### On the minimum direct gaps of crystals that contain sulfur

For 19 crystals that contain sulfur, the minimum direct gaps were calculated in GPAW 26.7.0 with r2SCAN+D3(BJ), and the table collects the results. Before these calculations, the crystal structures were relaxed with PBE. The mean atomic mass came from the formula, not from the calculations.

| crystal | minimum direct gap (eV) | mean atomic mass (u) |
|---|---|---|
| CaMgS2 (R-3m) | 4.21 | 32.1 |
| KNaH2S2 (Pm) | 3.46 | 21.4 |
| BaMgS2 (R-3m) | 3.10 | 56.4 |
| ZnS (wurtzite) | 2.63 | 48.7 |
| ZnS (P3m1) | 2.57 | 48.7 |
| Ga2TeS2 (I4_1md) | 2.53 | 66.2 |
| Mg2Zn2SeS3 (Pm) | 2.51 | 44.3 |
| K4SnS4 (P-43m) | 2.30 | 44.8 |
| KAuS5 (Ibam) | 2.04 | 56.6 |
| MgCdSeS (P3m1) | 1.88 | 61.9 |
| ZnCd3S4 (P-43m) | 1.63 | 66.4 |
| Lu2CdS4 (spinel) | 1.58 | 84.4 |
| Cd4SeS3 (Cm) | 1.30 | 78.1 |
| As2TeS2 (I4_1md) | 0.95 | 68.3 |
| Ga2S3 (R-3c) | 0.94 | 47.1 |
| CuBiSCl2 (Cmcm) | 0.82 | 75.1 |
| Mg2Cd2TeS3 (P3m1) | 0.79 | 62.2 |
| Cd4Te2SeS (Pm) | 0.52 | 102.0 |
| Zn2Hg2SeS3 (Pm) | 0.46 | 88.4 |

As a tendency, crystals with a larger minimum direct gap showed a lower mean atomic mass. Ga2TeS2 and Ga2S3 went against this. Ga2TeS2 had the larger minimum direct gap, 2.53 eV against 0.94 eV, but its mean atomic mass, 66.2 u, was higher than the 47.1 u of Ga2S3. The minimum direct gap ranged from 0.46 eV for Zn2Hg2SeS3 to 4.21 eV for CaMgS2.

Whether all of these crystals can be made was not settled by the calculations, and some are known only on paper.